## A comparison of minimum direct gap, transverse speed of sound and elastic constant C11 in crystals that contain oxygen

The 9 crystals that contain oxygen considered here were each calculated with PBEsol+U, using the unnamed code, and their minimum direct gap, transverse speed of sound and elastic constant C11 are collected in the table.

| crystal | minimum direct gap (eV) | transverse speed of sound (km/s) | C11 (GPa) |
|---|---|---|---|
| Ba2ZrSnO6 (P4/mmm) | 2.6 | 3.79 | 301.6 |
| ScAuO2 (R-3m) | 1.8 | 2.29 | 210.9 |
| SnSiO4 (F-43m) | 3.0 | 2.92 | 124.9 |
| CuScO2 (R-3m) | 3.1 | 3.10 | 218.6 |
| KLaZr2O6 (P4/mmm) | 3.2 | 3.98 | 309.9 |
| Ba2ZrHfO6 (P4/mmm) | 3.4 | 3.73 | 333.5 |
| Ba2ZrTiO6 (P4/mmm) | 2.4 | 4.12 | 317.5 |
| BaCaHf2O6 (Fm-3m) | 3.6 | 3.68 | 358.7 |
| SrCeO3 (P3m1) | 2.4 | 2.47 | 197.7 |

Ba2ZrTiO6 shows the highest transverse speed of sound in the set, 4.12 km/s, while the lowest transverse speed of sound, 2.29 km/s, is found for ScAuO2. On the whole, a higher transverse speed of sound is accompanied by a higher elastic constant C11. One departure from the trend concerns KLaZr2O6 and BaCaHf2O6. With 3.98 km/s against 3.68 km/s, KLaZr2O6 has the higher transverse speed of sound, but its elastic constant C11 (309.9 GPa) is lower than that of BaCaHf2O6 (358.7 GPa).